## Calculated formation energy, effective electron mass and density of crystals of space group P1 that contain phosphorus

Using VASP 6.6.1, we computed the formation energy, effective electron mass and density of 15 crystals of space group P1 that contain phosphorus at the r2SCAN level. The results are listed in the table.

```
crystal         formation energy (eV/atom)  electron mass (mₑ)  density (g/cm³)
Ga4In2Sb3AsP2                      −0.3155                0.05              5.3
Ga4In2SbAs3P2                      −0.3888                0.05              5.2
AlIn5SbAs3P2                       −0.3796                0.06              5.1
Cd4SiGe3As4P4                      −0.1743                0.07              4.9
AlIn3As2P2                         −0.4486                0.08              4.7
Ga6In2SbAsP6                       −0.4117                0.10              4.7
AlGa7In4As6P6                      −0.4131                0.10              4.8
Al5Ga3In4As6P6                     −0.4904                0.17              4.3
Al2Ga4As5P                         −0.5138                0.18              4.6
Al3GaPN3                           −1.0205                0.26              3.7
Zn2Si2SbAsP2                       −0.2394                0.26              4.3
Al3InAs2P2                         −0.5984                0.35              3.7
Si5Ge7P16                           0.0727                0.37              3.2
Al5Ga3P4N4                         −0.7223                0.43              3.6
AlInPO5                            −2.4775                1.10              4.6
```

- Among the crystals considered, Ga4In2Sb3AsP2 has the highest density (5.3 g/cm³), whereas Si5Ge7P16 has the lowest density (3.2 g/cm³).
- In general, the effective electron mass decreases as the density increases, so that a higher density mostly goes with a smaller effective electron mass.
- Comparing AlInPO5 and Al3GaPN3 shows a deviation from this behaviour, since AlInPO5 combines a higher density (4.6 g/cm³ against 3.7 g/cm³) with an effective electron mass that is larger (1.10 mₑ against 0.26 mₑ).
- A mean density of 4.7 g/cm³ is found for the 11 crystals that contain arsenic, and one of 3.8 g/cm³ for all others.